For 10 crystals of three elements, the density of states near the Fermi level and formation energy were calculated with r2SCAN, using the unnamed code, and are summarised in the table.

<table>
<tr><th>crystal</th><th>structure</th><th>DOS within 0.2 eV of the Fermi level (states/eV per atom)</th><th>formation energy (eV/atom)</th></tr>
<tr><td>TaAlRu2</td><td>Heusler</td><td>0.015</td><td>-0.8345</td></tr>
<tr><td>Hf2WC3</td><td>I4/mmm</td><td>0.336</td><td>-0.6872</td></tr>
<tr><td>AuPtSn2</td><td>P-3m1</td><td>0.410</td><td>-0.3611</td></tr>
<tr><td>VCoSi2</td><td>P4/mmm</td><td>0.742</td><td>-0.2691</td></tr>
<tr><td>Pb4Bi2O</td><td>I4/mmm</td><td>0.190</td><td>-0.2582</td></tr>
<tr><td>RuMoSi4</td><td>P4/mmm</td><td>0.296</td><td>-0.2222</td></tr>
<tr><td>InAuSn</td><td>C2/m</td><td>0.360</td><td>-0.0895</td></tr>
<tr><td>Ag4PbSb2</td><td>R-3m</td><td>0.185</td><td>0.0240</td></tr>
<tr><td>Mg2TlCd</td><td>F-43m</td><td>0.442</td><td>0.0790</td></tr>
<tr><td>Si2Ge3C</td><td>Imm2</td><td>0.031</td><td>0.1866</td></tr>
</table>

Within this set, the formation energy cannot be inferred from the density of states near the Fermi level, as no clear relation between them is seen. Values of the formation energy range from -0.8345 eV/atom for TaAlRu2 to 0.1866 eV/atom for Si2Ge3C.